### Point defects in crystals that contain gallium and their calculated change in volume per atom, distance to the site's neighbours and maximum gap near the Fermi level

The following table gives change in volume per atom, distance to the site's neighbours and maximum gap near the Fermi level for 6 point defects in crystals that contain gallium. The values were obtained from PBE calculations performed with CP2K.

```
crystal,crystal structure,defect,change in volume (%),mean distance to neighbours (Å),max. gap near the Fermi level (eV)
Ga2InN3,Cmc2_1,25% Si,-1.540,1.84,0.393
Al2GaN3,P6_3mc,16.7% C,1.852,2.02,1.453
YGa3N4,P3m1,"In-doped, cell of 32 atoms",2.038,2.18,1.257
Al2Ga2InP5,Imm2,25% Si,-0.879,2.32,1.103
AlGa4P5,I-4m2,10% Ge,1.681,2.48,1.158
Al2GaInP4,Pm,6.25% Ge,0.902,2.51,0.948
```

In terms of maximum gap near the Fermi level, Al2GaN3 with 16.7% C (1.453 eV) and Ga2InN3 with 25% Si (0.393 eV) mark the two ends of the range. As a rule, though not without exception, the crystals with a larger change in volume per atom also show a larger maximum gap near the Fermi level. In-doped YGa3N4 and Al2GaN3 with 16.7% C run against this tendency. The change in volume per atom of In-doped YGa3N4 is larger (2.038 % against 1.852 %), yet its maximum gap near the Fermi level is smaller (1.257 eV against 1.453 eV). Separating the table into the 3 crystals that contain indium and the rest gives mean values of maximum gap near the Fermi level of 0.815 eV and 1.289 eV, respectively.